Table of density of states near the Fermi level and work function for films that contain platinum

The table lists 9 films that contain platinum. For each, it gives the density of states near the Fermi level and work function. The values were calculated with r2SCAN+rVV10 in VASP. The crystal structures had been relaxed with r2SCAN before these calculations.

| crystal | crystal structure | film | DOS within 0.2 eV of the Fermi level (states/eV per atom) | work function (eV) |
|---|---|---|---|---|
| CdPt3(111) | Cu3Au type | 11.5 Å | 0.947 | 5.07 |
| TiPtGe2(010) | Pmc2_1 | 12.9 Å | 0.573 | 4.89 |
| NiPtGe2(100) | Pmn2_1 | 5.4 Å | 0.522 | 4.70 |
| PdPtSiGe(100) | Pmn2_1 | 7.2 Å | 0.372 | 4.80 |
| PdPtSi2(010) | P2_1/m | 7.1 Å | 0.337 | 4.92 |
| PtGe(100) | Pnma | 11.5 Å | 0.319 | 4.99 |
| CoPtSiGe(010) | Pmc2_1 | 18.1 Å | 0.289 | 4.72 |
| AlPt(001) | P2_13 | 9.7 Å | 0.276 | 4.61 |
| Pt2SiGe(100) | Pmma | 4.9 Å | 0.149 | 5.01 |

No clear pattern connected density of states near the Fermi level with work function among these crystals. Among the crystals that contain silicon, 4 in all, the density of states near the Fermi level averaged 0.287 states/eV per atom. The remaining crystals averaged 0.527 states/eV per atom.